A table of formation energy and shear modulus for crystals that contain tellurium

For 10 crystals that contain tellurium, the following table gives the formation energy and shear modulus as calculated with PET-OMat-S in UPET.

| crystal | structure | formation energy (eV/atom) | shear modulus (GPa) |
|---|---|---|---|
| Na6GeTe | P-6m2 | -0.35 | 6.55 |
| Mg4As2Te | P-6m2 | -0.46 | 9.47 |
| Ag2HgGeTe3Se | Ama2 | -0.13 | 12.85 |
| Hg4TeSeS2 | P1 | -0.14 | 13.61 |
| Pb3Te2Se | P-6m2 | -0.42 | 13.90 |
| Mg2Zn2TeSe3 | Fmm2 | -0.88 | 19.79 |
| Pb4Te2SeS | P2/m | -0.47 | 21.60 |
| Zn6Cd2Te2SeS5 | Cmm2 | -0.64 | 24.40 |
| Zn8Te3SeS4 | P3m1 | -0.61 | 24.91 |
| Be4CdTeS4 | R3m | -0.79 | 28.89 |

The formation energy ranges from -0.88 eV/atom for Mg2Zn2TeSe3 up to -0.13 eV/atom for Ag2HgGeTe3Se. As a rule of thumb, the shear modulus tends to be lower where the formation energy is higher. There are exceptions.

Zn8Te3SeS4 goes against this: its formation energy is higher than that of Mg2Zn2TeSe3 (-0.61 eV/atom against -0.88 eV/atom), yet its shear modulus is higher (24.91 GPa against 19.79 GPa). The 3 crystals that contain zinc have a mean formation energy of -0.71 eV/atom. The others average -0.39 eV/atom.